### Films that contain aluminium: ionisation energy, band gap and electron affinity

This brief covers 13 films that contain aluminium. Their ionisation energy, band gap and electron affinity, as listed in the table, were calculated with PW91 in VASP 6.6.1. Prior to these calculations, all structures were relaxed using PBEsol.

<table>
<tr><th>crystal</th><th>crystal structure</th><th>film</th><th>ionisation energy (eV)</th><th>band gap (eV)</th><th>electron affinity (eV)</th></tr>
<tr><td>AlNO4(001)</td><td>P2_1</td><td>7.9 Å</td><td>8.3</td><td>1.8</td><td>6.5</td></tr>
<tr><td>Al2S3(10-10)</td><td>R-3c</td><td>5.2 Å</td><td>6.7</td><td>3.0</td><td>3.7</td></tr>
<tr><td>ScAlO3(11-20)</td><td>R3c</td><td>10.1 Å</td><td>6.7</td><td>3.9</td><td>2.8</td></tr>
<tr><td>LiAlO2(001)</td><td>P4_12_12</td><td>6.3 Å</td><td>6.4</td><td>3.9</td><td>2.5</td></tr>
<tr><td>LiAlBr4(100)</td><td>Cmmm</td><td>8.4 Å</td><td>6.2</td><td>1.5</td><td>4.7</td></tr>
<tr><td>GaAlP2(11-20)</td><td>R3m</td><td>9.6 Å</td><td>5.6</td><td>1.0</td><td>4.6</td></tr>
<tr><td>Al6SbAs3P2(10-10)</td><td>P31m</td><td>12.0 Å</td><td>5.4</td><td>1.6</td><td>3.9</td></tr>
<tr><td>AlB2N3(100)</td><td>I-4m2</td><td>6.8 Å</td><td>5.4</td><td>1.4</td><td>4.0</td></tr>
<tr><td>InAlN2(110)</td><td>I-42d</td><td>8.3 Å</td><td>5.3</td><td>0.9</td><td>4.3</td></tr>
<tr><td>AlAgO2(11-20)</td><td>P6_3/mmc</td><td>7.2 Å</td><td>5.2</td><td>1.6</td><td>3.7</td></tr>
<tr><td>AlInCO(11-20)</td><td>P3m1</td><td>8.7 Å</td><td>4.8</td><td>0.2</td><td>4.7</td></tr>
<tr><td>ScAlN2(010)</td><td>C2/m</td><td>7.6 Å</td><td>3.9</td><td>0.7</td><td>3.2</td></tr>
<tr><td>Sc2AlN3(100)</td><td>Cmc2_1</td><td>10.6 Å</td><td>2.8</td><td>0.9</td><td>1.9</td></tr>
</table>

A larger band gap is, for the most part, accompanied by a higher ionisation energy. AlAgO2(11-20) and GaAlP2(11-20) run against this tendency. The band gap of AlAgO2(11-20) is larger (1.6 eV against 1.0 eV), yet its ionisation energy is lower (5.2 eV against 5.6 eV).